**Calculated volume per atom and transverse speed of sound for crystals that contain hafnium**

The volume per atom and transverse speed of sound below were calculated for 19 crystals that contain hafnium with PET-OMat-S, using UPET 0.3.1.

```
crystal,structure,volume per atom (Å³),transverse speed of sound (km/s)
HfInN2,P4/mmm,12.6,2.407
MgHf4ZnI2N6,I4/mmm,15.2,2.530
ZrHf2WN4,P2/m,11.4,2.991
HfNb2C3,Immm,11.8,4.230
Zr3HfCN3,R3m,12.3,4.073
HfTi2V2Si3,Pmmm,14.9,2.911
Hf3Nb3C2N4,Cm,11.6,3.688
Zr2HfN3,Immm,12.0,3.751
HfCoPdSi2,Cmme,14.6,2.790
Zr2Hf4C5N,Pm,12.6,3.990
ZrHf3,P-6m2,22.6,2.140
HfMn3Fe3Si6,P2,12.5,3.995
ZrHf2N4,Pm,16.1,2.391
ZrHfAlAsTe2,P-4m2,21.9,2.587
Hf3Co3SiGe2,P-62m,14.9,2.721
ZrHf2MoN4,P2/m,11.4,3.299
HfVN2,P4/mmm,10.5,3.620
HfTaB4,Immm,9.5,4.416
Hf2NiPtSn2,R3m,20.4,2.466
```

Crystals with a larger volume per atom mostly have a lower transverse speed of sound. HfMn3Fe3Si6 goes against this: its volume per atom is larger than that of ZrHf2WN4 (12.5 Å³ against 11.4 Å³), yet its transverse speed of sound is higher (3.995 km/s against 2.991 km/s). Zr3HfCN3 and HfVN2 are another exception: Zr3HfCN3 has the larger volume per atom (12.3 Å³ against 10.5 Å³), but its transverse speed of sound is higher (4.073 km/s against 3.620 km/s). The 4 crystals that contain carbon have a mean transverse speed of sound of 3.995 km/s, the others one of 3.001 km/s.